### Surface energy and mean nearest-neighbour distance across films with (11-20) faces

For 18 films with (11-20) faces, the surface energy and mean nearest-neighbour distance were calculated with SevenNet-0, using SevenNet. The results are collected in the table that follows.

| crystal | crystal structure | film | surface energy (J/m²) | mean nearest-neighbour distance (Å) |
|---|---|---|---|---|
| Zn2Cd2SeS3(11-20) | R3m | 6.0 Å | 0.36 | 2.3960 |
| YCuO2(11-20) | R-3m | 5.3 Å | 0.95 | 1.9053 |
| Mg3ZnO4(11-20) | R-3m | 6.0 Å | 1.92 | 2.0086 |
| CoCu(11-20) | WC type | 4.9 Å | 1.99 | 2.3829 |
| AlBiO3(11-20) | R3c | 8.1 Å | 0.91 | 1.9316 |
| Mg2ZnO3(11-20) | P-3m1 | 7.5 Å | 1.93 | 2.0558 |
| AlGa3AsP3(11-20) | R3m | 5.8 Å | 0.70 | 2.3569 |
| CdHg(11-20) | R-3m | 7.1 Å | 0.21 | 3.0377 |
| GaInSbAs(11-20) | R3m | 8.6 Å | 0.38 | 2.5630 |
| GaInSb2(11-20) | P3m1 | 4.5 Å | 0.26 | 2.6966 |
| CdHgSeS(11-20) | R3m | 4.3 Å | 0.15 | 2.5222 |
| CaIF(11-20) | P6_3/mmc | 11.0 Å | 0.14 | 2.4917 |
| ScZnInO4(11-20) | R3m | 8.5 Å | 0.97 | 2.0135 |
| NaTiO2(11-20) | R-3m | 6.0 Å | 0.73 | 2.0312 |
| Al6NiCuPt2(11-20) | P3m1 | 6.2 Å | 1.06 | 2.4817 |
| Ga2SbP(11-20) | R3m | 4.1 Å | 0.33 | 2.4200 |
| AlGa2AsP2(11-20) | P3m1 | 7.9 Å | 0.68 | 2.3591 |
| WN(11-20) | WC type | 8.6 Å | 1.02 | 2.0788 |

The table points to an inverse tendency: the mean nearest-neighbour distance mostly declines as the surface energy grows. One departure from the rule concerns CoCu(11-20) and AlBiO3(11-20). Although CoCu(11-20) has the higher surface energy (1.99 J/m², compared with 0.91 J/m²), its mean nearest-neighbour distance of 2.3829 Å is larger than the 1.9316 Å of AlBiO3(11-20). The spread in mean nearest-neighbour distance is bounded by YCuO2(11-20), at 1.9053 Å, and CdHg(11-20), at 3.0377 Å.